### Band gaps for a set of crystals that contain nitrogen

Below are the band gaps of 12 crystals that contain nitrogen. They come from r2SCAN+D3(BJ) calculations in GPAW. All geometries had been optimized with PBEsol before this work. The mean atomic mass comes from the chemical formula, not from the calculations.

```
crystal,structure,band gap (eV),mean atomic mass (u)
Al2GaN3,P3m1,3.68,27.6
Ga6PN5,Cm,0.16,43.3
Ga4AsN3,P-43m,0.00,49.5
GaAlN2,Pmc2_1,3.67,31.2
In2AsN,Pmc2_1,0.00,79.6
In4N3F3,C2,0.27,55.8
Al3GaAs2N2,P-4m2,0.93,41.1
Si2GeN4,P2_1/m,4.29,26.4
Al2Ga2As3N,Amm2,0.00,54.0
GaAlN2,P-4m2,3.49,31.2
CuAgN,P-6m2,0.00,61.8
GaInSbN,R3m,0.00,80.1
```

On average, the band gap is 0.23 eV for the 4 crystals that contain arsenic. For the rest, it is 1.95 eV. In most cases, a higher mean atomic mass goes with a smaller band gap. Compare In4N3F3 with Ga4AsN3. The mean atomic mass of In4N3F3 is higher, at 55.8 u against 49.5 u. But its band gap is larger, at 0.27 eV against 0.00 eV.